### Table of lattice parameter b and volume per atom for crystals of space group Immm that contain platinum

Lattice parameter b and volume per atom were calculated for 6 crystals of space group Immm that contain platinum with r2SCAN in VASP and are collected below.

```
crystal      b (Å)  volume per atom (Å³)
VPt2          3.79                  14.4
Pt2Mo         3.96                  15.1
Pd2Pt4Si2Ge   3.96                  15.8
CoPt2Si6      5.73                  14.7
PtGe2Te3      5.80                  24.1
Sr2CdPt2      5.99                  25.0
```

- In most rows a larger lattice parameter b goes with a larger volume per atom.
- Exception: CoPt2Si6 has the larger lattice parameter b (5.73 Å vs 3.96 Å for Pd2Pt4Si2Ge), but its volume per atom is smaller (14.7 Å³ vs 15.8 Å³).
- Sr2CdPt2 has the largest volume per atom in the table, 25.0 Å³. VPt2 has the smallest, 14.4 Å³.
- CoPt2Si6 and PtGe2Te3: nearly equal lattice parameter b (5.73 Å, 5.80 Å), clearly different volume per atom (14.7 Å³, 24.1 Å³).